# Work function and density of states near the Fermi level, films with (110) faces

For 12 films with (110) faces, work function and density of states near the Fermi level as calculated with LDA using GPAW. Crystal structures relaxed with r2SCAN before these calculations.

```
crystal        crystal structure    film  work function (eV)  DOS within 0.2 eV of the Fermi level (states/eV per atom)
AlRu(110)              CsCl type  12.6 Å                 5.0                                                        0.9
NiIrSiGe(110)               Pmm2   6.8 Å                 4.9                                                        0.4
InAs(110)              rock salt   8.0 Å                 4.9                                                        0.4
Mo(110)                      bcc  11.1 Å                 4.8                                                        0.8
V2In(110)                 I4/mmm   8.9 Å                 4.8                                                        1.1
LiGa2Ir(110)             Heusler   6.4 Å                 4.6                                                        0.4
AuSn(110)              CsCl type  12.3 Å                 4.6                                                        0.4
Zr3AlIn2(110)             P4/mmm   8.7 Å                 4.0                                                        1.0
Li2CdGe(110)             Heusler   4.5 Å                 3.6                                                        0.3
Sc6As2S(110)                C2/m   3.5 Å                 3.1                                                        1.6
HfTiN2(110)               P4/mmm   8.8 Å                 2.7                                                        0.5
ScH2(110)               fluorite   8.4 Å                 2.6                                                        0.3
```

In this table, work function does not follow density of states near the Fermi level in any clear way.